Listed below are 10 crystals of space group Fm-3m together with their elastic constant C44, elastic constant C12 and effective electron mass. Each value is the result of a PBE calculation performed in the unnamed code.

| crystal | C44 (GPa) | C12 (GPa) | electron mass (mₑ) |
|---|---|---|---|
| TaAlPb2O6 | 107.0 | 127 | 0.28 |
| KLaTi2O6 | 103.3 | 106 | 0.59 |
| KScTi2O6 | 86.3 | 101 | 0.59 |
| KLaSn2O6 | 78.3 | 81 | 0.19 |
| Ba2TiPbO6 | 77.3 | 79 | 0.37 |
| KLaHf2O6 | 73.8 | 77 | 4.01 |
| KYHf2O6 | 67.9 | 74 | 0.54 |
| Sr2HfPbO6 | 54.5 | 73 | 0.31 |
| Cs2TlMoF6 | 6.0 | 17 | 0.60 |
| Cs2SnCl6 | 4.9 | 6 | 0.68 |

Of the crystals in the table, TaAlPb2O6 has the highest elastic constant C12 at 127 GPa, and Cs2SnCl6 the lowest at 6 GPa. Each crystal occupies the same position whether the table is sorted by elastic constant C12 or by elastic constant C44.